Surface energy, density of states near the Fermi level and mean nearest-neighbour distance computed for films that contain tantalum

Here are 13 films that contain tantalum with their surface energy, density of states near the Fermi level and mean nearest-neighbour distance. The values were calculated with PBE, using the unnamed code.

| crystal | crystal structure | film | surface energy (J/m²) | DOS within 0.2 eV of the Fermi level (states/eV per atom) | mean nearest-neighbour distance (Å) |
|---|---|---|---|---|---|
| TaWMo2(010) | Cmm2 | 11.4 Å | 2.8 | 0.734 | 2.7182 |
| TaSi2(0001) | P6_222 | 11.0 Å | 2.4 | 0.734 | 2.5943 |
| Ta2AsP(010) | Imm2 | 6.8 Å | 2.4 | 0.535 | 2.5233 |
| Ta6SiC5(100) | C2/m | 9.7 Å | 3.1 | 0.374 | 2.1706 |
| TaNbCN(11-20) | R3m | 4.7 Å | 2.8 | 0.630 | 2.1436 |
| TaWN2(100) | Imm2 | 5.8 Å | 2.3 | 0.616 | 2.0995 |
| Ta3Mo3N4(110) | P4mm | 8.6 Å | 2.0 | 0.586 | 2.0986 |
| HfTa2Mo2C5(110) | C2/m | 11.9 Å | 2.8 | 0.361 | 2.0984 |
| TaW2N3(11-20) | P-6m2 | 5.8 Å | 1.9 | 0.484 | 2.0969 |
| ZrTaN2(11-20) | P-6m2 | 6.1 Å | 2.2 | 0.471 | 2.0961 |
| HfTaNb2N4(11-20) | P3m1 | 6.0 Å | 2.4 | 0.599 | 2.0800 |
| TiTaN2(10-10) | P-3m1 | 5.1 Å | 1.8 | 0.689 | 2.0634 |
| ZrHf2Ta3N6(10-10) | P-62m | 4.6 Å | 2.3 | 0.729 | 2.0436 |

I could not find any clear connection between the density of states near the Fermi level and the mean nearest-neighbour distance in these crystals. TaWMo2(010) and ZrHf2Ta3N6(10-10) have nearly the same density of states near the Fermi level (0.734 states/eV per atom and 0.729 states/eV per atom), but their mean nearest-neighbour distance differs clearly: 2.7182 Å against 2.0436 Å.